### Calculated density of states near the Fermi level and defect formation energy of point defects in crystals that contain thorium

For 11 point defects in crystals that contain thorium, the density of states near the Fermi level and defect formation energy were calculated with PBEsol in VASP and are given in the table.

```
crystal   crystal structure                                                                               defect  DOS within 0.4 eV of the Fermi level (states/eV per atom)  defect formation energy (eV)
ThPt2Si2               Immm            N interstitial, −1.2% biaxial strain in the (100) plane, cell of 26 atoms                                                        0.5                           0.8
ThZn4                I4/mmm  Zn vacancy (5-fold site), −1.5% biaxial strain in the (001) plane, cell of 24 atoms                                                        0.7                           1.0
ThAu                   Cmcm                Th vacancy, +1.5% biaxial strain in the (001) plane, cell of 23 atoms                                                        1.1                           1.6
ThTc2Si2             I4/mmm                Tc vacancy, +1.6% biaxial strain in the (001) plane, cell of 24 atoms                                                        0.8                           1.8
ThCr4Al8             I4/mmm                                   Th-on-Al antisite (12-fold site), cell of 26 atoms                                                        0.8                           2.1
ThFe2Si2             I4/mmm                                                    Fe interstitial, cell of 26 atoms                                                        0.7                           2.2
ThSb2                  Cmme                Th vacancy, +1.5% biaxial strain in the (110) plane, cell of 23 atoms                                                        0.7                           2.6
ThIrSi3                I4mm           Si-on-Ir antisite, −2% biaxial strain in the (001) plane, cell of 25 atoms                                                        0.5                           3.8
Th2SbN2              I4/mmm             Th interstitial, −2% biaxial strain in the (001) plane, cell of 26 atoms                                                        0.2                           4.7
ThFe2SiC               Cmcm                                                         Th vacancy, cell of 29 atoms                                                        0.9                           5.4
ThCr2Si2             I4/mmm                                                    Th interstitial, cell of 26 atoms                                                        0.9                           7.5
```

Of all entries, the Th interstitial in ThCr2Si2 has the highest defect formation energy, at 7.5 eV, and the N interstitial in ThPt2Si2 the lowest, at 0.8 eV. No clear link between defect formation energy and density of states near the Fermi level appears here.